The table lists 18 crystals that contain germanium with their volume per atom and band gap. All values come from LDA calculations run in CP2K.

| crystal | volume per atom (Å³) | band gap (eV) |
|---|---|---|
| Ge3N4 (Fd-3m) | 9.6 | 2.202 |
| Mo3Ge (Pm-3n) | 14.5 | 0.000 |
| Si5Ge (Cmc2_1) | 21.4 | 0.374 |
| Si7Ge (Amm2) | 19.8 | 0.443 |
| Ge3SeS2 (P2/m) | 19.4 | 0.000 |
| SiGeO4 (P-42_1m) | 8.3 | 3.349 |
| Sc2Ge2O7 (C2/c) | 11.9 | 4.579 |
| InGe2SbTe5 (P-3m1) | 28.3 | 0.000 |
| Ge3SnO8 (Immm) | 9.7 | 1.542 |
| GeSn3O8 (Immm) | 11.1 | 1.136 |
| ZrTiSi3Ge (C2) | 15.2 | 0.000 |
| SiGe5Sb8 (Pm) | 31.9 | 0.000 |
| Ge2SiN4 (I-42d) | 10.4 | 3.087 |
| Ge2Bi2Te5 (P-3m1) | 29.8 | 0.383 |
| Si3GeC2 (Cm) | 12.8 | 0.000 |
| Si3Ge2 (Imm2) | 20.4 | 0.358 |
| InGeSb3Te7 (P3m1) | 29.9 | 0.000 |
| GeBiSbSe4 (I-4m2) | 25.7 | 0.000 |

- Put the band gap next to the volume per atom. Where the band gap is larger, the volume per atom is mostly smaller.
- Compare Ge2Bi2Te5 with Mo3Ge. The band gap is 0.383 eV for Ge2Bi2Te5 and 0.000 eV for Mo3Ge. The volume per atom is 29.8 Å³ for Ge2Bi2Te5 and 14.5 Å³ for Mo3Ge. So here the trend breaks, since the volume per atom of Ge2Bi2Te5 is larger.
- The same thing happens with Si5Ge and Si3GeC2. Si5Ge has a band gap of 0.374 eV, and Si3GeC2 has 0.000 eV. That gives Si5Ge the larger band gap. But in volume per atom it is 21.4 Å³ against 12.8 Å³, so Si5Ge's volume per atom is larger.
- Take the 4 crystals that contain oxygen as one group. Their band gap averages 2.651 eV. Everything else averages 0.489 eV.

LDA usually underestimates band gaps compared with measurements. LDA usually gives volumes slightly smaller than measured. So its densities come out slightly too high.